### Crystals that contain gallium, calculated formation energy, mean nearest-neighbour distance and density

Below are calculated values of the formation energy, mean nearest-neighbour distance and density for 13 crystals that contain gallium. The method throughout was PET-OMat-S, run in UPET 0.3.1. Mean atomic masses are worked out from the formulae alone and are not part of the computed results.

| crystal | structure | formation energy (eV/atom) | mean nearest-neighbour distance (Å) | mean atomic mass (u) | density (g/cm³) |
|---|---|---|---|---|---|
| Y2AlGaN4 | I-4 | -1.147 | 2.03 | 41 | 5.1 |
| YAl2Ga4AsN8 | I-4m2 | -0.558 | 1.97 | 38 | 5.0 |
| Al2GaTe2S2 | Pm | -0.487 | 2.45 | 63 | 4.0 |
| LiGaTe2 | P3m1 | -0.429 | 2.79 | 83 | 5.0 |
| AlGaIn2P4 | Pm | -0.356 | 2.43 | 56 | 4.0 |
| BaZn2Ga2 | P4/nmm | -0.340 | 2.83 | 82 | 5.9 |
| Ga5InSbAs2P3 | Pm | -0.288 | 2.44 | 69 | 4.7 |
| GaInAs2 | P-4m2 | -0.264 | 2.56 | 84 | 5.2 |
| HfMn6Ga6 | P6/mmm | -0.215 | 2.56 | 71 | 8.3 |
| Ga4BiAs3 | Pmm2 | -0.202 | 2.53 | 89 | 5.7 |
| GaIn3Sb2As2 | R3m | -0.165 | 2.69 | 101 | 5.3 |
| GaCu6Pt | P4/mmm | -0.116 | 2.60 | 81 | 10.5 |
| GaIn2AsN2 | Imm2 | 0.012 | 2.19 | 67 | 6.1 |

Where the mean nearest-neighbour distance is larger, the mean atomic mass is mostly higher as well, though not in every case. Compare BaZn2Ga2 and Ga4BiAs3. Although BaZn2Ga2 has the larger mean nearest-neighbour distance (2.83 Å, with 2.53 Å for Ga4BiAs3), its mean atomic mass is lower, at 82 u against 89 u. Mean nearest-neighbour distance runs from 1.97 Å for YAl2Ga4AsN8 up to 2.83 Å for BaZn2Ga2.